Table of band gap, ionisation energy and electron affinity for films that contain sulfur

I ran r2SCAN calculations in GPAW for 12 films that contain sulfur, and the table collects the resulting band gap, ionisation energy and electron affinity.

```
crystal           crystal structure    film  band gap (eV)  ionisation energy (eV)  electron affinity (eV)
CuSiAsS(11-20)                  R3m   7.5 Å           0.65                   5.344                     4.7
Pb5SeS4(100)                   C2/m   6.2 Å           0.91                   4.827                     3.9
BaZrS3(100)                    Pnma   3.5 Å           0.99                   4.998                     4.0
SnSeS(110)                     Imma   8.0 Å           1.00                   6.050                     5.1
PbS(110)                  rock salt  12.5 Å           1.40                   4.694                     3.3
KSbS2(001)                     C2/c  11.7 Å           1.65                   4.882                     3.2
Pb4Te2SeS(010)                 C2/m   4.4 Å           1.68                   4.947                     3.3
Cd2SeS(100)                  Pmn2_1   8.6 Å           1.91                   6.124                     4.2
BaMoS4(001)                  I4_1/a   4.1 Å           1.95                   6.126                     4.2
Zn2CdSeS2(11-20)               P3m1   3.9 Å           2.84                   6.252                     3.4
ZnS(110)                zinc blende   9.5 Å           2.96                   6.278                     3.3
Zn4SeS3(11-20)                 P3m1   7.7 Å           3.07                   6.339                     3.3
```

- The band gap is largest for Zn4SeS3(11-20), with 3.07 eV, and smallest for CuSiAsS(11-20), with 0.65 eV.
- On the whole, the band gap rises along with the ionisation energy: where the ionisation energy is higher, the band gap is usually larger too.
- An example that does not fit is CuSiAsS(11-20) against PbS(110): 5.344 eV against 4.694 eV in ionisation energy, but 0.65 eV against 1.40 eV in band gap, so the band gap of CuSiAsS(11-20) is smaller.
- The mean band gap is 2.96 eV for the 3 crystals that contain zinc and 1.35 eV for all the others.